We calculate the band gaps of 10 crystals that contain iodine with r2SCAN, using Quantum ESPRESSO 7.5, and collect the results in the table below. We first relax all structures with PBE and then run the calculations on them. The column for the mean atomic mass follows from each formula and needs no calculation.

```
crystal  structure  mean atomic mass (u)  band gap (eV)
Li2HIO        Pnma                    32           4.89
LiNiIO6       P312                    32           1.31
RbNaHI        P4mm                    59           3.78
Ni2PI           Cm                    69           0.00
KI       NiAs type                    83           4.37
Sr2I2O        Ibam                    89           3.88
CuI       wurtzite                    95           1.65
BaSrI2O       Ima2                    99           3.71
Ba2I2O        Ibam                   109           3.55
AgI      rock salt                   117           1.38
```

In this table the mean atomic mass and the band gap show no clear relation. The band gap is largest for Li2HIO, at 4.89 eV, and smallest for Ni2PI, at 0.00 eV.